Here are the calculated minimum direct gaps of 9 crystals that contain scandium. Method: PBE, run in Quantum ESPRESSO 7.5. The column with mean atomic mass needs no calculation. The formula fixes it.

| crystal | structure | minimum direct gap (eV) | mean atomic mass (u) |
|---|---|---|---|
| Sc4GaN5 | I4/mmm | 0.2 | 32 |
| YScAlN3 | Pmmm | 0.6 | 34 |
| Sc3Ga2N5 | R-3m | 1.1 | 34 |
| Sc3InN4 | I4/mmm | 0.7 | 38 |
| Sc2GaInN4 | Pmm2 | 1.7 | 41 |
| Sc2Ga3InN6 | Amm2 | 0.8 | 41 |
| ScAlAs2 | R3m | 1.7 | 55 |
| ScNiSb | half-Heusler | 1.2 | 75 |
| ScBi3O6 | P-3m1 | 1.4 | 77 |

A higher mean atomic mass tends to go with a larger minimum direct gap. ScNiSb is an exception. Its mean atomic mass is higher than that of Sc2GaInN4 (75 u against 41 u), but its minimum direct gap is smaller (1.2 eV against 1.7 eV). The 6 crystals that contain nitrogen have a mean minimum direct gap of 0.8 eV. For the others, the mean is 1.4 eV.